### Results for crystals of space group Pmmm: Young's modulus and transverse speed of sound

For 20 crystals of space group Pmmm, the Young's modulus and transverse speed of sound were calculated with PET-OMAD-S in UPET and are given below. Unlike the other columns, the mean atomic mass does not come from the calculations but from the formula.

```
crystal      Young's modulus (GPa)  transverse speed of sound (km/s)  mean atomic mass (u)
TiTaNb2                       57.1                              1.41                   104
Hf2SiGe                      109.1                              1.92                   114
Hf2TaNbSi4                   140.6                              2.35                    93
MgScB4                       350.0                              6.88                    19
HfTiB4                       506.4                              5.21                    45
AlGaCu                        94.5                              2.53                    53
Ti3TaSi2Ge2                  122.4                              2.51                    66
PdIr                         320.8                              2.66                   149
Hf3TiC4                      395.4                              3.81                    79
Zn2PdPt                      171.8                              2.23                   108
YVB4                         350.1                              5.29                    31
TaW2Mo                       256.9                              2.40                   161
YNbB4                        424.8                              5.50                    38
HfWSiC                       224.7                              2.69                   101
ZrTiSi2                      129.8                              3.09                    49
ZnGaCu                        90.5                              2.19                    66
Ti2Nb2PdSi3                  162.8                              3.03                    59
TiTaAl2                      174.2                              3.06                    71
Ta2SiGe                      162.7                              2.26                   116
YTaB4                        436.3                              4.69                    52
```

Of all entries, the Young's modulus is highest for HfTiB4, at 506.4 GPa, and lowest for TiTaNb2, at 57.1 GPa. Crystals with a higher transverse speed of sound tend to have a higher Young's modulus as well. ZrTiSi2 has a higher transverse speed of sound than TaW2Mo, 3.09 km/s against 2.40 km/s, but a lower Young's modulus, 129.8 GPa against 256.9 GPa. This runs against the trend. The 5 crystals that contain boron have a mean Young's modulus of 413.5 GPa. For the others, the mean is 174.2 GPa.